The following table gives calculated values for the bulk modulus and estimated Vickers hardness of 15 crystals that contain indium. The calculations were carried out in VASP with PBE.

```
crystal,structure,bulk modulus (GPa),estimated Vickers hardness (GPa)
In2BAs3,P3m1,57.77,4
In4Sb3P,Pmm2,40.80,3
InBSbAs,R3m,61.60,6
Ga2InBSb4,P3m1,46.54,4
AlInSbAs,Pm,48.22,4
Ga3InSbP3,R3m,60.92,6
In6AsP5,C222,57.43,5
InAlSb2,P-4m2,43.08,4
In4As3P,I-42m,51.07,4
Ga2InSbP2,P3m1,56.66,5
In5Sb4As,I-4m2,38.49,3
AlGaIn2Sb4,R3m,40.91,3
In5AsP4,Imm2,58.83,5
Al2GaIn2Sb5,Imm2,42.37,4
In6Sb2AsP3,P31m,47.55,4
```

The bulk modulus ranges from 38.49 GPa for In5Sb4As to 61.60 GPa for InBSbAs. Broadly speaking, the estimated Vickers hardness increases with the bulk modulus in this set, so that a higher bulk modulus generally means a higher estimated Vickers hardness.

The tendency does not hold for every pair. Compare In2BAs3 and Ga2InSbP2: In2BAs3 has the higher bulk modulus (57.77 GPa against 56.66 GPa), while its estimated Vickers hardness is lower (4 GPa against 5 GPa). The 4 crystals that contain aluminium have a mean bulk modulus of 43.64 GPa, while the others have a mean of 52.51 GPa.